# Crystals of four elements: effective hole mass and minimum direct gap

We calculated the effective hole mass and minimum direct gap of 16 crystals of four elements. The method was RPBE, and the program was SIESTA. The mean atomic mass comes from the formula alone, not from the calculations. Not every crystal here may be possible to make. Calculations of this kind cannot tell, and some are known only on paper.

```json
[
  {"crystal": "KLaHf2O6", "structure": "Amm2", "mean atomic mass (u)": 63.1, "hole mass (mₑ)": 1.429, "minimum direct gap (eV)": 3.758},
  {"crystal": "Mg2ZnCdSe4", "structure": "P4mm", "mean atomic mass (u)": 67.8, "hole mass (mₑ)": 0.496, "minimum direct gap (eV)": 0.706},
  {"crystal": "HfSi2SnO8", "structure": "Pmmm", "mean atomic mass (u)": 40.1, "hole mass (mₑ)": 2.167, "minimum direct gap (eV)": 1.322},
  {"crystal": "Zr4Co4Sb3As", "structure": "P-43m", "mean atomic mass (u)": 86.7, "hole mass (mₑ)": 1.403, "minimum direct gap (eV)": 1.286},
  {"crystal": "TaPb2BiS6", "structure": "C2/m", "mean atomic mass (u)": 99.7, "hole mass (mₑ)": 0.441, "minimum direct gap (eV)": 0.710},
  {"crystal": "RbPb2PBr2", "structure": "P-6m2", "mean atomic mass (u)": 115.1, "hole mass (mₑ)": 0.534, "minimum direct gap (eV)": 0.392},
  {"crystal": "GaCuSeS", "structure": "Cc", "mean atomic mass (u)": 61.1, "hole mass (mₑ)": 0.255, "minimum direct gap (eV)": 0.387},
  {"crystal": "HfSi2SnO8", "structure": "Immm", "mean atomic mass (u)": 40.1, "hole mass (mₑ)": 1.718, "minimum direct gap (eV)": 1.824},
  {"crystal": "Mg2C2S3O3", "structure": "C2", "mean atomic mass (u)": 21.7, "hole mass (mₑ)": 4.243, "minimum direct gap (eV)": 2.504},
  {"crystal": "YAlGaN3", "structure": "Imm2", "mean atomic mass (u)": 37.9, "hole mass (mₑ)": 0.408, "minimum direct gap (eV)": 1.244},
  {"crystal": "Ba2NbAlO6", "structure": "Fm-3m", "mean atomic mass (u)": 49.1, "hole mass (mₑ)": 1.208, "minimum direct gap (eV)": 2.883},
  {"crystal": "AlGaInP3", "structure": "P3m1", "mean atomic mass (u)": 50.7, "hole mass (mₑ)": 0.252, "minimum direct gap (eV)": 1.039},
  {"crystal": "LaSc2BiO6", "structure": "R32", "mean atomic mass (u)": 53.4, "hole mass (mₑ)": 3.759, "minimum direct gap (eV)": 1.830},
  {"crystal": "Al3SbAsP", "structure": "P3m1", "mean atomic mass (u)": 51.4, "hole mass (mₑ)": 0.245, "minimum direct gap (eV)": 0.625},
  {"crystal": "TaNbTl6O8", "structure": "Amm2", "mean atomic mass (u)": 101.8, "hole mass (mₑ)": 0.777, "minimum direct gap (eV)": 1.368},
  {"crystal": "ZnHgSeS", "structure": "R3m", "mean atomic mass (u)": 94.3, "hole mass (mₑ)": 0.129, "minimum direct gap (eV)": 0.436}
]
```

As a rule, the minimum direct gap is larger where the effective hole mass is larger. The rule does not always hold. AlGaInP3 and RbPb2PBr2 are a counterexample. With 0.534 mₑ against 0.252 mₑ, RbPb2PBr2 has the larger effective hole mass. But its minimum direct gap is smaller: 0.392 eV, against 1.039 eV for AlGaInP3. Compare KLaHf2O6 with Zr4Co4Sb3As. Their effective hole mass is close, 1.429 mₑ and 1.403 mₑ. But the minimum direct gap is 3.758 eV for KLaHf2O6 and 1.286 eV for Zr4Co4Sb3As. Of the crystals here, 7 contain oxygen. For them the mean effective hole mass is 2.186 mₑ, against 0.463 mₑ for the others. Of all crystals here, Mg2C2S3O3 has the largest effective hole mass. Its value is 4.243 mₑ. The smallest effective hole mass belongs to ZnHgSeS, with 0.129 mₑ.